Calculated change in volume per atom, substitution energy and distance to the site's neighbours for copper-doped crystals

Below are calculated values of the change in volume per atom, substitution energy and distance to the site's neighbours for 14 copper-doped crystals. The method throughout was PBE, run in VASP.

| crystal | crystal structure | defect | change in volume (%) | substitution energy (eV) | mean distance to neighbours (Å) |
|---|---|---|---|---|---|
| AlNi | P4/mmm | Cu-doped, −1% biaxial strain in the (001) plane, cell of 32 atoms | 0.420 | 0.81 | 2.5339 |
| Mg2Mn2N | Cmmm | Cu-doped, cell of 30 atoms | −0.811 | −1.18 | 2.8822 |
| PdPb2 | I4/mcm | Cu-doped, cell of 24 atoms | −0.028 | 0.80 | 2.9870 |
| TiPtGe | half-Heusler | Cu-doped, cell of 24 atoms | −1.011 | 2.52 | 2.5376 |
| InAg | WC type | Cu-doped, cell of 36 atoms | 0.984 | 0.32 | 3.1301 |
| Hg2TeSe | R3m | Cu-doped, cell of 28 atoms | −3.087 | 0.49 | 2.5134 |
| ZrPtSi | Pnma | Cu-doped, cell of 24 atoms | −0.533 | 1.59 | 2.4913 |
| ZnAl3 | Cu3Au type | Cu-doped, cell of 32 atoms | −1.221 | −0.14 | 2.7925 |
| CoNi2RuSi8 | Cmmm | Cu-doped, cell of 24 atoms | 1.279 | 1.40 | 2.4194 |
| Mg3ZnO4 | P4/mmm | Cu-doped, cell of 32 atoms | −0.103 | 1.96 | 2.1459 |
| SnPb2S3 | P2_1/m | Cu-doped, cell of 24 atoms | −2.157 | 1.25 | 2.7914 |
| ZnCdSe2 | R3m | Cu-doped, cell of 28 atoms | −0.918 | 1.64 | 2.4710 |
| Ir | fcc | Cu-doped, cell of 27 atoms | −0.409 | 0.73 | 2.7363 |
| KMgAs | P4/nmm | Cu-doped, cell of 24 atoms | −1.839 | 1.85 | 2.6748 |

The substitution energy is highest for Cu-doped TiPtGe (2.52 eV) and lowest for Cu-doped Mg2Mn2N (−1.18 eV). There is a general tendency in the table for a higher substitution energy to go with a smaller distance to the site's neighbours, although it does not hold for every pair. Compare Cu-doped TiPtGe and Cu-doped CoNi2RuSi8. Although Cu-doped TiPtGe has the higher substitution energy (2.52 eV, with 1.40 eV for Cu-doped CoNi2RuSi8), its distance to the site's neighbours is larger, at 2.5376 Å against 2.4194 Å.

The defects are neutral, and their energies are for atoms exchanged with the pure elements.